Table of point defects in crystals that contain selenium with maximum shift of a host atom, defect formation energy and outward shift of the neighbours

The table below lists the maximum shift of a host atom, defect formation energy and outward shift of the neighbours of 8 point defects in crystals that contain selenium, all calculated with PET-OMat-S+D3(BJ) in UPET 0.3.1.

```
crystal	crystal structure	defect	max. shift of a host atom (Å)	defect formation energy (eV)	mean outward shift of neighbours (Å)
Sn3SeS5	P3m1	S-on-Sn antisite (site 1 of 3), cell of 36 atoms	0.338	2.822	-0.04
Ga8Se7S	P3m1	Se vacancy (site 7 of 7), cell of 47 atoms	0.370	2.739	-0.36
Sn2SeS3	–	S-on-Sn antisite (next to 4 S and 2 Se), sheet, cell of 36 atoms	0.141	2.539	-0.13
Al2SeS	P-6m2	Al vacancy (next to 1 Al and 3 S), +1.5% biaxial strain in the (0001) plane, cell of 31 atoms	0.941	2.450	-0.44
Ga2In2TeSe3	P3m1	Se vacancy (site 2 of 3), −3% biaxial strain in the (0001) plane, cell of 31 atoms	0.308	1.836	-0.29
Sb4Te5Se	C2/m	Sb vacancy (next to 2 Se and 4 Te), cell of 29 atoms	0.214	1.406	-0.03
ZrSnSe2S2	P3m1	Se-on-S antisite (next to 3 Zr), cell of 24 atoms	0.031	0.484	0.03
TiSnSe3S	P3m1	Se-on-S antisite, cell of 24 atoms	0.055	0.361	0.05
```

Of all the entries, the Se-on-S antisite in TiSnSe3S has the lowest defect formation energy (0.361 eV), while the S-on-Sn antisite in Sn3SeS5 has the highest (2.822 eV). Looking down the columns, crystals with a larger maximum shift of a host atom usually also show a higher defect formation energy. The Al vacancy in Al2SeS and the S-on-Sn antisite in Sn3SeS5 go against the trend. The maximum shift of a host atom is larger for the Al vacancy in Al2SeS (0.941 Å versus 0.338 Å), but the defect formation energy of the Al vacancy in Al2SeS (2.450 eV) is lower than that of the S-on-Sn antisite in Sn3SeS5 (2.822 eV). Note on conventions: neutral defects only, and energies relative to the pure elements as the source or sink of atoms.